Below are 7 films that contain germanium. For each, the table gives band gap, electron affinity and ionisation energy, calculated with RPBE in GPAW. All structures come from an earlier relaxation with PBEsol.

```
crystal	crystal structure	film	band gap (eV)	electron affinity (eV)	ionisation energy (eV)
TiGeO4(010)	Cmmm	12.9 Å	1.45	6.17	7.6
GeO2(001)	Pbcn	7.2 Å	2.14	5.15	7.3
GeSnO4(010)	Cmmm	9.8 Å	1.02	5.97	7.0
Li2GeO3(110)	Cmc2_1	9.5 Å	3.52	2.00	5.5
Si2GeSn(11-20)	P3m1	8.1 Å, H-capped	1.43	3.27	4.7
SnGeSiC(11-20)	P3m1	7.4 Å	0.32	4.14	4.5
Si5Ge2C3(100)	C2	11.4 Å	0.32	4.03	4.4
```

As a rule, a larger band gap goes with a higher ionisation energy. Some crystals may not follow it. Take Li2GeO3(110) and TiGeO4(010). Li2GeO3(110) has the larger band gap, 3.52 eV against 1.45 eV. But its ionisation energy is lower, 5.5 eV against 7.6 eV. TiGeO4(010) and Si2GeSn(11-20) have nearly the same band gap, 1.45 eV and 1.43 eV. Their ionisation energy differs clearly: 7.6 eV against 4.7 eV.